### Table of elastic constant C44, electron–phonon coupling constant and Debye temperature for crystals that contain copper

Below are 13 crystals that contain copper with their elastic constant C44, electron–phonon coupling constant and Debye temperature. The values come from PBEsol calculations in the unnamed plane-wave code.

| crystal | C44 (GPa) | electron–phonon coupling λ | elastic Debye temperature (K) |
|---|---|---|---|
| CuIr (P-3m1) | 74.1 | 0.34 | 367.09 |
| CuAgIrRu (P3m1) | 51.8 | 0.40 | 351.87 |
| TiCu4Ru (F-43m) | 39.2 | 0.40 | 356.88 |
| Nb3Cu2 (I4/mmm) | 59.0 | 0.48 | 359.29 |
| AlCuIr (P3m1) | 62.7 | 0.49 | 374.39 |
| TaAlCoCu (P4mm) | 132.2 | 0.46 | 405.50 |
| CuIr (WC type) | 62.9 | 0.48 | 345.19 |
| TiAlCuRh (F-43m) | 94.2 | 0.60 | 385.30 |
| Al2CoCu (Heusler) | 120.7 | 0.34 | 494.17 |
| CoCu2Mo (P4mm) | 134.4 | 0.38 | 432.22 |
| CuAuPd2 (P3m1) | 44.4 | 0.17 | 275.99 |
| Al2CuRu (P4/mmm) | 108.8 | 0.30 | 510.11 |
| AlCu2Ru (P-3m1) | 68.9 | 0.54 | 425.84 |

The largest electron–phonon coupling constant belongs to TiAlCuRh (0.60) and the smallest to CuAuPd2 (0.17). In this table the elastic constant C44 and the electron–phonon coupling constant show no clear relation.